The table lists the elastic constant C11 and Young's modulus of 14 crystals of two elements, calculated with PBE in VASP.

| crystal | structure | C11 (GPa) | Young's modulus (GPa) |
|---|---|---|---|
| FeS2 | Pa-3 | 398 | 315.7 |
| MoO3 | ReO3 type | 534 | 284.0 |
| CaB6 | Pm-3m | 430 | 214.3 |
| TiAs | NiAs type | 164 | 162.2 |
| AlRh | P3m1 | 240 | 153.2 |
| Si9Ge | I-4 | 158 | 148.8 |
| AlF3 | R-3c | 101 | 114.5 |
| ZrC | zinc blende | 175 | 101.9 |
| Zr2Si | R-3m | 118 | 89.3 |
| GaBi | zinc blende | 53 | 49.6 |
| In2Au | antifluorite | 74 | 48.1 |
| Ag2Cl | CdI2 type | 60 | 34.4 |
| BaHg | CsCl type | 37 | 32.4 |
| AgSn2 | fluorite | 70 | 8.3 |

FeS2 has the highest Young's modulus in the table at 315.7 GPa, while AgSn2 has the lowest at 8.3 GPa. In most cases, the elastic constant C11 is higher where the Young's modulus is higher. Compared with ZrC, Si9Ge has a higher Young's modulus, 148.8 GPa against 101.9 GPa, and nevertheless a lower elastic constant C11, 158 GPa against 175 GPa.